### Work function, density of states near the Fermi level and surface energy of films that contain tungsten

For 9 films that contain tungsten the calculated work function, density of states near the Fermi level and surface energy are given below. The calculations used PBEsol and were run in VASP 6.6.1.

```
crystal         crystal structure    film  work function (eV)  DOS within 0.2 eV of the Fermi level (states/eV per atom)  surface energy (J/m²)
TiTaWC3(11-20)               P3m1   6.2 Å                 4.3                                                        0.4                   3.36
NbWSi4(100)                  Cmmm   6.8 Å                 4.3                                                        0.8                   2.42
TaNbW2Si8(010)               Cmm2  12.0 Å                 4.3                                                        0.5                   2.43
TiW2CN2(11-20)              P-6m2   7.2 Å                 4.4                                                        0.6                   3.57
RuW(11-20)                   R-3m   5.5 Å                 4.5                                                        1.1                   3.08
WP(110)                    I4_1md   6.8 Å                 4.5                                                        0.7                   2.13
TaW2Mo3(010)                 Cmm2   4.5 Å                 4.7                                                        1.1                   3.10
RuWP2(010)                 Pmn2_1  11.6 Å                 4.9                                                        0.6                   2.37
NiPtW(010)                   Imm2   7.5 Å                 5.1                                                        1.1                   3.32
```

Across these crystals, the surface energy does not follow the work function in any obvious way.